### Table of Young's modulus and volume per atom for crystals of space group Imm2 that contain selenium

We calculated the Young's modulus and volume per atom of 13 crystals of space group Imm2 that contain selenium with PET-OMat-S, using UPET 0.3.1, and collected the results in the table below.

```
crystal     Young's modulus (GPa)  volume per atom (Å³)
Cd3Te2Se                     37.3                  34.1
Mg4CdSe4S                    42.7                  26.8
Mg2Cd3SeS4                   93.9                  20.3
Zn4CdTe4Se                   51.9                  29.6
MnZnCdSe3                    46.6                  26.3
Zn3Te2Se                     57.4                  27.5
Au2GeSe3                     38.5                  26.2
Cd5TeSe3S                    41.3                  30.3
In2Se2S                      30.2                  30.2
Zn3SeS2                      81.2                  21.3
Al2Se2S                      41.2                  25.2
Hg5TeSe3S                    38.0                  31.2
Mg7SeS6                      50.4                  23.6
```

Broadly speaking, the crystals whose volume per atom is larger are the ones whose Young's modulus is lower. One exception is Zn4CdTe4Se compared with Al2Se2S: Zn4CdTe4Se has the larger volume per atom of the two (29.6 Å³ against 25.2 Å³), yet its Young's modulus is higher (51.9 GPa against 41.2 GPa).

The volume per atom is largest for Cd3Te2Se (34.1 Å³) and smallest for Mg2Cd3SeS4 (20.3 Å³). The mean volume per atom is 30.5 Å³ for the group of 5 crystals that contain tellurium, against 25.0 Å³ outside that group.